# Exercise: densities of states near the Fermi level for a set of crystals that contain titanium

We calculated the densities of states near the Fermi level for 12 crystals that contain titanium with r2SCAN in VASP 6.6.1. The results are given in the table. We took the crystal structures as previously relaxed with PBE. The mean atomic mass in the table was not a result of the calculations but followed directly from the formula.

| crystal | structure | mean atomic mass (u) | DOS within 0.2 eV of the Fermi level (states/eV per atom) |
|---|---|---|---|
| TiPt | CsCl type | 121 | 1.357 |
| TiTaTe2Se2 | Pm | 107 | 0.504 |
| TiTaSiGe | Pmm2 | 82 | 0.438 |
| Ti3Sn | P6_3/mmc | 66 | 0.996 |
| HfTi2V2Si3 | Pm | 58 | 0.697 |
| HfTi3TaN5 | R3m | 57 | 0.390 |
| YbLaTi2O6 | P4/mmm | 50 | 0.261 |
| LaTiSO2 | P4/mmm | 50 | 0.374 |
| TiMoB2 | I4_1md | 41 | 0.220 |
| Sr2TiNbO6 | I4/m | 41 | 0.223 |
| Ti2NbN3 | P-3m1 | 38 | 0.438 |
| Ti3VC2N2 | R-3m | 31 | 0.402 |

- The highest density of states near the Fermi level in the table belonged to TiPt, at 1.357 states/eV per atom, while TiMoB2 had the lowest density of states near the Fermi level, at 0.220 states/eV per atom.
- On the whole, the mean atomic mass was higher where the density of states near the Fermi level was higher.
- One exception was Ti2NbN3. Its density of states near the Fermi level of 0.438 states/eV per atom was higher than the 0.261 states/eV per atom of YbLaTi2O6, but its mean atomic mass of 38 u was lower than the 50 u of YbLaTi2O6.